Here are 8 point defects in crystals that contain hafnium, each with its defect formation energy and maximum shift of a host atom. None of these numbers is measured. They come from PET-OMAD-S calculations that I ran in UPET.

```
crystal,crystal structure,defect,defect formation energy (eV),max. shift of a host atom (Å)
HfTiCN,R-3m,"N-on-C antisite, cell of 32 atoms",-2.150,0.02
Hf9Re4O3,P6_3/mmc,"Re interstitial, cell of 33 atoms",0.888,0.10
HfN,rock salt,"H interstitial, cell of 33 atoms",1.403,0.13
ZrHf7C8,P4/mmm,"C vacancy (site 3 of 4), cell of 31 atoms",1.569,0.09
ZrHfN2,P-6m2,"N interstitial, cell of 37 atoms",3.018,0.65
Zr7HfN8,C2/m,"Zr vacancy (site 4 of 4), cell of 31 atoms",3.307,0.11
Zr2HfN3,I4/mmm,"N vacancy (next to 4 Hf and 2 Zr), cell of 29 atoms",3.429,0.04
HfIr3,Cu3Au type,"Ir-on-Hf antisite, cell of 32 atoms",4.571,0.06
```

If I sort the table by maximum shift of a host atom, the N interstitial in ZrHfN2 comes out on top at 0.65 Å and the N-on-C antisite in HfTiCN at the bottom at 0.02 Å. There is no obvious pattern connecting the defect formation energy with the maximum shift of a host atom in this set. Each defect is neutral, and its energy is given for atoms exchanged with the pure elements.